**The mean nearest-neighbour distances of crystals of space group Amm2**

We ran PBE calculations in VASP for 9 crystals of space group Amm2, and the table gives their mean nearest-neighbour distances. The mean atomic mass is listed for reference. It was not computed. It is fixed by the formula.

| crystal | mean atomic mass (u) | mean nearest-neighbour distance (Å) |
|---|---|---|
| Cu3AgO8 | 35.54 | 1.904 |
| Li2NbBiO6 | 41.18 | 1.942 |
| Ta2Au2P3Cl3 | 95.51 | 2.488 |
| HfTiSi4 | 56.45 | 2.537 |
| Ta2Co3Mo3 | 103.32 | 2.582 |
| In4AsP3 | 78.39 | 2.591 |
| Mg4SiGe3 | 42.90 | 2.779 |
| Sr4Bi2PN | 101.68 | 2.889 |
| La2CdSn | 127.23 | 3.181 |

Now compare mean nearest-neighbour distance and mean atomic mass. Crystals with a larger mean nearest-neighbour distance mostly have a higher mean atomic mass as well. This is a tendency, not a strict rule. Here is a case that breaks the rule. Mg4SiGe3 has a mean nearest-neighbour distance of 2.779 Å, Ta2Au2P3Cl3 one of 2.488 Å. So the mean nearest-neighbour distance is larger for Mg4SiGe3. Its mean atomic mass is 42.90 u, though, and that is lower than 95.51 u for Ta2Au2P3Cl3. For La2CdSn the mean nearest-neighbour distance is 3.181 Å. No crystal in the table goes above that. For Cu3AgO8 it is 1.904 Å, and none goes below.